Here you will find 8 crystals of the WC type together with their elastic constant C13, lattice parameter a, elastic constant C33 and elastic constant C12. Every value comes from an EAM calculation run in LAMMPS.

| crystal | C13 (GPa) | a (Å) | C33 (GPa) | C12 (GPa) |
|---|---|---|---|---|
| CoPt | 187.80 | 2.66 | 312 | 225.51 |
| FePd | 102.35 | 2.66 | 229 | 157.18 |
| NiPd | 98.54 | 2.66 | 246 | 136.71 |
| CoAg | 95.94 | 2.73 | 202 | 130.08 |
| NiAg | 89.11 | 2.75 | 202 | 110.64 |
| CuAg | 80.23 | 2.79 | 176 | 100.92 |
| CoCu | 71.92 | 2.52 | 268 | 120.52 |
| TaCu | 53.78 | 2.75 | 244 | 251.73 |

As a rule of thumb for this set, the larger the lattice parameter a, the lower the elastic constant C33, with some exceptions. The trend does not hold for TaCu and CoAg. TaCu has a larger lattice parameter a than CoAg (2.75 Å and 2.73 Å). Its elastic constant C33 of 244 GPa is still higher than the 202 GPa of CoAg. The 3 crystals that contain silver have a mean lattice parameter a of 2.76 Å. The others average 2.65 Å. The largest lattice parameter a in this set belongs to CuAg (2.79 Å). The smallest belongs to CoCu (2.52 Å).